The table below lists the density, volume per atom and lattice parameter c of 7 crystals of space group P312 that contain aluminium, all calculated with r2SCAN in VASP.

| crystal | density (g/cm³) | volume per atom (Å³) | c (Å) |
|---|---|---|---|
| TaNbAl10 | 4.720 | 15.9 | 8.96 |
| NbAl10W | 4.881 | 15.5 | 8.92 |
| TaAl10W | 5.678 | 15.5 | 8.90 |
| Al10WMo | 5.042 | 15.1 | 8.83 |
| Al7Pt3WMo | 9.745 | 15.0 | 8.49 |
| TaAl7Rh3W | 7.993 | 14.9 | 8.58 |
| Al7Rh3WMo | 7.365 | 14.6 | 8.39 |

Of all the crystals here, Al7Rh3WMo has the smallest volume per atom, 14.6 Å³, and TaNbAl10 the largest, 15.9 Å³. On the whole, lattice parameter c goes up with volume per atom: where the volume per atom is larger, the lattice parameter c tends to be larger too. Al7Pt3WMo and TaAl7Rh3W go against this. Al7Pt3WMo has the larger volume per atom of the two (15.0 Å³ against 14.9 Å³), yet its lattice parameter c is smaller: 8.49 Å against 8.58 Å.